### Table of maximum gap near the Fermi level and maximum atomic spin moment for sulfur-doped crystals that contain iodine

Calculated maximum gap near the Fermi level and maximum atomic spin moment for 6 sulfur-doped crystals that contain iodine. Method PBE, program VASP.

| crystal | crystal structure | defect | max. gap near the Fermi level (eV) | max. spin moment of an atom (μB) |
|---|---|---|---|---|
| RbI | CsCl type | S-doped, cell of 32 atoms | 2.92 | 0.5 |
| Na3ICl2 | P-3m1 | S-doped, +2.4% biaxial strain in the (0001) plane, cell of 24 atoms | 2.89 | 0.4 |
| K2IBr | P4/mmm | S-doped, cell of 32 atoms | 2.56 | 0.5 |
| PbICl | Pnma | S-doped, cell of 24 atoms | 2.52 | 0.2 |
| Li4PbSe2I2 | P4/mmm | S-doped, cell of 36 atoms | 0.81 | 0.1 |
| Zn2PI | – | S-doped, sheet, cell of 36 atoms | 0.64 | 0.3 |

Similar maximum gap near the Fermi level, different maximum atomic spin moment: S-doped K2IBr (2.56 eV, 0.5 μB) and S-doped PbICl (2.52 eV, 0.2 μB). Where the maximum gap near the Fermi level is larger, the maximum atomic spin moment is mostly larger too. S-doped Na3ICl2 vs S-doped K2IBr: the maximum gap near the Fermi level of S-doped Na3ICl2 is larger (2.89 eV vs 2.56 eV), its maximum atomic spin moment smaller (0.4 μB vs 0.5 μB). Contrary to the trend.